A table of crystals of space group P4/nmm that contain oxygen with their mean nearest-neighbour distance and density

For 9 crystals of space group P4/nmm that contain oxygen, the mean nearest-neighbour distance and density were calculated with SevenNet-l3i5, using SevenNet, and are collected in the table that follows.

```
crystal  mean nearest-neighbour distance (Å)  density (g/cm³)
ReMoO6                                 1.845             5.54
WMoO6                                  1.847             5.34
CuSnO2                                 2.118             5.38
MgCdO2                                 2.138             5.90
LuO2                                   2.282            10.63
NaAgO                                  2.432             5.33
ThSO                                   2.600             8.65
LaClO                                  2.660             5.30
ThTeO                                  2.723             9.44
```

No clear tendency links the mean nearest-neighbour distance with the density in this set of crystals. The mean nearest-neighbour distance is largest for ThTeO, which reaches 2.723 Å, and smallest for ReMoO6, which has 1.845 Å.